**Computed values: maximum atomic spin moment and work function of films with (100) faces**

This table holds calculated maximum atomic spin moment and work function for 8 films with (100) faces. The method was PBEsol, run in SIESTA 5.4.2. Structural relaxation was done first, with PBE, not with the method used for the values here.

| crystal | crystal structure | film | max. spin moment of an atom (μB) | work function (eV) |
|---|---|---|---|---|
| MnFeNi2(100) | I-4m2 | 5.3 Å | 3.9 | 4.14 |
| MnMo(100) | Cmmm | 10.9 Å | 3.7 | 3.37 |
| FeNi3(100) | I4/mmm | 7.1 Å | 3.1 | 4.49 |
| FePt2Mo(100) | – | 9 Å, Fe at the surface | 3.0 | 4.73 |
| MnGaGe(100) | P4/nmm | 7.9 Å | 2.9 | 4.52 |
| Fe2Ni3(100) | C2/m | 7.2 Å | 2.9 | 4.21 |
| AlFe6AsN2(100) | I-42m | 7.8 Å | 2.2 | 4.00 |
| TiTa3NbC5(100) | – | 9 Å, Ti at the surface | 0.4 | 3.71 |

There is no clear link between work function and maximum atomic spin moment in this table. The mean maximum atomic spin moment is 3.5 μB for the 3 crystals that contain manganese, and 2.3 μB for the rest. Of all the crystals here, MnFeNi2(100) has the largest maximum atomic spin moment: 3.9 μB. At the other end sits TiTa3NbC5(100), with 0.4 μB.